## Results for chromium-doped crystals that contain oxygen: maximum atomic spin moment and change in volume per atom

The table gives maximum atomic spin moment and change in volume per atom for 11 chromium-doped crystals that contain oxygen, calculated with PBE in VASP.

| crystal | crystal structure | defect | max. spin moment of an atom (μB) | change in volume (%) |
|---|---|---|---|---|
| IrRu3O8 | Pmmm | Cr-doped, cell of 24 atoms | 0.0 | -1.0 |
| Al2SiO5 | Pnma | Cr-doped, cell of 32 atoms | 1.8 | 1.7 |
| SrTiO3 | cubic perovskite | Cr-doped, cell of 40 atoms | 1.8 | -0.9 |
| GeSnO4 | Cmmm | Cr-doped, cell of 24 atoms | 2.0 | 0.0 |
| SrFeCO2 | P4/mmm | Cr-doped, cell of 30 atoms | 2.3 | 0.6 |
| BaSrHfTaO6 | F-43m | Cr-doped, cell of 40 atoms | 2.6 | -1.2 |
| NiWO4 | P2/c | Cr-doped, cell of 24 atoms | 2.7 | -0.1 |
| HfWO4 | Cmmm | Cr-doped, cell of 24 atoms | 2.9 | -1.0 |
| MnFe2O4 | I4_1/amd | Cr-doped, cell of 28 atoms | 3.8 | 0.1 |
| Mn2BiSbO6 | R3 | Cr-doped, cell of 30 atoms | 3.8 | -0.6 |
| Ti2MnNiO6 | R3 | Cr-doped, cell of 40 atoms | 4.3 | 0.2 |

The smallest change in volume per atom is that of Cr-doped BaSrHfTaO6, -1.2 %. The largest is that of Cr-doped Al2SiO5, 1.7 %. There is no clear relation between the change in volume per atom and the maximum atomic spin moment in this table.